Computed density of states near the Fermi level and formation energy for a set of crystals that contain gold

We calculate the density of states near the Fermi level and formation energy of 10 crystals that contain gold with PW91, using VASP, and collect the results in the table below.

| crystal | DOS within 0.2 eV of the Fermi level (states/eV per atom) | formation energy (eV/atom) |
|---|---|---|
| V3Au (Pm-3n) | 1.82 | -0.0532 |
| GaAuSe2 (P3m1) | 0.28 | -0.2386 |
| Cu3AuSb4 (P2/m) | 0.43 | 0.0038 |
| Au5Sn (R32) | 0.29 | -0.0520 |
| Cu3AuGe4 (P2/m) | 0.35 | 0.0581 |
| MgAu4Ge (P-6m2) | 0.35 | -0.2010 |
| MgAu2 (cubic Laves) | 0.42 | -0.3268 |
| Cu3AuSn4 (P2/m) | 0.35 | -0.0721 |
| AuSn2 (fluorite) | 0.57 | -0.1141 |
| Li2Au (R3m) | 0.35 | -0.2840 |

If you sort by density of states near the Fermi level, the formation energies come out with no clear pattern.